Calculations with rSCAN in GPAW were carried out for 9 elemental crystals. The table gives the resulting Fermi velocity and density of states near the Fermi level. All calculations start from geometries relaxed with PBEsol.

```
crystal	mean Fermi velocity (×10⁵ m/s)	DOS within 0.2 eV of the Fermi level (states/eV per atom)
Au (fcc)	14.525	0.26
Au (P6_3/mmc)	14.119	0.27
Zn (fcc)	14.080	0.30
Si (I4_1/amd)	13.038	0.33
Hf (fcc)	4.822	1.32
Co (P6_3/mmc)	3.997	0.69
Zr (hcp)	3.784	0.85
Hf (P6/mmm)	3.637	0.70
Ni (fcc)	3.542	1.25
```

The density of states near the Fermi level and the Fermi velocity tend to move in opposite directions: where the density of states near the Fermi level is higher, the Fermi velocity is mostly lower. The tendency does not hold for Hf (fcc) and Hf (P6/mmm). Although the density of states near the Fermi level of Hf (fcc) is higher (1.32 states/eV per atom, compared with 0.70 states/eV per atom), its Fermi velocity of 4.822 ×10⁵ m/s is higher than the 3.637 ×10⁵ m/s of Hf (P6/mmm). The density of states near the Fermi level ranges from 0.26 states/eV per atom for Au (fcc) to 1.32 states/eV per atom for Hf (fcc).